The table below lists the effective hole mass, effective electron mass and mean nearest-neighbour distance of 8 crystals that contain aluminium, calculated with PBE in Quantum ESPRESSO 7.5.

| crystal | hole mass (mₑ) | electron mass (mₑ) | mean nearest-neighbour distance (Å) |
|---|---|---|---|
| AlGa2As3 (I-4m2) | 0.1 | 0.042 | 2.484 |
| NbAlSi2O8 (I-4m2) | 2.0 | 1.545 | 1.692 |
| Al2GaAsP2 (P3m1) | 0.2 | 0.355 | 2.401 |
| YAl3N4 (Pm-3m) | 0.4 | 0.322 | 2.192 |
| AlB3N4 (Cm) | 0.9 | 0.489 | 1.604 |
| Al3InP4 (R3m) | 0.3 | 0.346 | 2.400 |
| MgAl2O4 (spinel) | 2.7 | 0.370 | 1.944 |
| YScAl2N4 (Pm) | 1.9 | 0.281 | 1.967 |

There is a general tendency for the mean nearest-neighbour distance to be smaller in crystals with a larger effective hole mass. The tendency does not hold for MgAl2O4 and AlB3N4: with 2.7 mₑ the effective hole mass of MgAl2O4 is larger than the 0.9 mₑ of AlB3N4, while the mean nearest-neighbour distance of MgAl2O4, 1.944 Å, is larger than that of AlB3N4, 1.604 Å. At the two ends of the range in mean nearest-neighbour distance are AlB3N4, with 1.604 Å, and AlGa2As3, with 2.484 Å.